### Crystals of space group P2_1/c that contain nitrogen: calculated mean nearest-neighbour distance, formation energy and density

We calculated mean nearest-neighbour distance, formation energy and density for 7 crystals of space group P2_1/c that contain nitrogen. The method was SevenNet-0, and the program was SevenNet. No calculation was needed for the mean atomic mass. The formula gives it.

```
crystal,mean atomic mass (u),mean nearest-neighbour distance (Å),formation energy (eV/atom),density (g/cm³)
Mg3N2O8,17.61,1.53,-1.256,2.634
ZnGeN2,41.51,1.91,-0.173,5.601
MgGeN2,31.24,1.92,-0.561,4.103
GeSnN2,54.84,1.93,0.068,5.441
CdGeN2,53.26,1.97,0.069,6.117
TaNO,70.32,2.03,-1.969,10.694
TaSN,75.67,2.23,-0.882,9.302
```

Crystals with a larger mean nearest-neighbour distance mostly have a higher mean atomic mass as well. MgGeN2 and ZnGeN2 go against the tendency. The mean nearest-neighbour distance is larger for MgGeN2, at 1.92 Å against 1.91 Å. Its mean atomic mass is still lower, at 31.24 u against 41.51 u. The mean nearest-neighbour distance hardly separates MgGeN2 (1.92 Å) from GeSnN2 (1.93 Å). The mean atomic mass does, at 31.24 u and 54.84 u. TaSN has the largest mean nearest-neighbour distance in the table, at 2.23 Å. Mg3N2O8 has the smallest, at 1.53 Å.